Here 10 point defects in crystals that contain gallium are compared by their maximum gap near the Fermi level and defect formation energy, each value calculated with PBE as implemented in VASP 6.6.1.

| crystal | crystal structure | defect | max. gap near the Fermi level (eV) | defect formation energy (eV) |
|---|---|---|---|---|
| Ga2In2AsN3 | Pm | As vacancy, cell of 31 atoms | 0.263 | 1.458 |
| AlGaIn2P4 | R3m | P vacancy (next to 1 Ga and 3 In), cell of 31 atoms | 0.340 | 2.213 |
| GaInAsP | R3m | In-on-As antisite, −0.75% biaxial strain in the (0001) plane, cell of 28 atoms | 0.360 | 2.396 |
| Al2Ga3P5 | R3m | Ga interstitial, cell of 31 atoms | 1.070 | 3.555 |
| AlGaIn2O6 | P-6m2 | O vacancy (next to 3 Ga), cell of 29 atoms | 1.485 | 4.127 |
| Al3Ga2InN6 | Cm | N vacancy (next to 3 Al and 1 Ga), cell of 35 atoms | 1.738 | 4.804 |
| YAl2GaN4 | P3m1 | N vacancy (next to 3 Al and 1 Ga), cell of 31 atoms | 1.892 | 4.669 |
| GaAlN2 | P-4m2 | Ga vacancy, cell of 31 atoms | 1.912 | 6.989 |
| AlGa3O6 | Cm | Ga vacancy (site 1 of 3), cell of 29 atoms | 2.529 | 9.006 |
| MgGa2O4 | spinel | Mg vacancy, cell of 27 atoms | 2.576 | 8.581 |

The maximum gap near the Fermi level ranges from 0.263 eV for the As vacancy in Ga2In2AsN3 up to 2.576 eV for the Mg vacancy in MgGa2O4. As a rule, though not without exceptions, a higher defect formation energy goes together with a larger maximum gap near the Fermi level in this table. Against the tendency, the N vacancy in Al3Ga2InN6 combines a higher defect formation energy than the N vacancy in YAl2GaN4 (4.804 eV against 4.669 eV) with a maximum gap near the Fermi level that is smaller (1.738 eV against 1.892 eV). If only the 3 crystals that contain phosphorus are taken, the mean maximum gap near the Fermi level is 0.590 eV. Without them it is 1.771 eV.

All defects here are neutral. Their energies refer to atoms exchanged with the pure elements.